Below are 9 crystals that contain nickel with their degree of spin polarisation near the Fermi level, density of states near the Fermi level and maximum atomic spin moment, as calculated in VASP 6.6.1 with r2SCAN+rVV10. All geometries were relaxed with LDA beforehand. Unlike the other columns, the mean atomic mass needs no calculation beyond the formula.

| crystal | structure | degree of spin polarisation (%) | DOS within 0.2 eV of the Fermi level (states/eV per atom) | max. spin moment of an atom (μB) | mean atomic mass (u) |
|---|---|---|---|---|---|
| MnNiAg2 | P4/mmm | 36.34 | 0.5 | 4.032 | 82.3 |
| MnFe2Ni3 | P4/mmm | 34.27 | 0.6 | 3.227 | 57.1 |
| MnZn2Ni | P4/mmm | 48.74 | 0.5 | 3.177 | 61.1 |
| MnFeCo3Ni3 | Pmmm | 49.67 | 0.7 | 3.121 | 58.0 |
| FeNi3 | Cu3Au type | 57.74 | 0.6 | 3.105 | 58.0 |
| Fe3CoNiPd | Amm2 | 65.86 | 0.7 | 2.967 | 65.3 |
| Fe2Ni3 | R-3m | 71.75 | 0.9 | 2.589 | 57.6 |
| MnAl2Ni | P4/mmm | 4.69 | 0.4 | 2.437 | 41.9 |
| NiPd | R-3m | 58.00 | 0.7 | 0.940 | 82.6 |

On the whole, the degree of spin polarisation near the Fermi level and the density of states near the Fermi level go up together: a higher degree of spin polarisation near the Fermi level tends to come with a higher density of states near the Fermi level. MnZn2Ni and MnFe2Ni3 do not follow this. The degree of spin polarisation near the Fermi level of MnZn2Ni is higher (48.74 % versus 34.27 %), but its density of states near the Fermi level of 0.5 states/eV per atom is lower than the 0.6 states/eV per atom of MnFe2Ni3. If we split the table, the 5 crystals that contain manganese average 34.74 % in degree of spin polarisation near the Fermi level, and the remaining ones 63.34 %.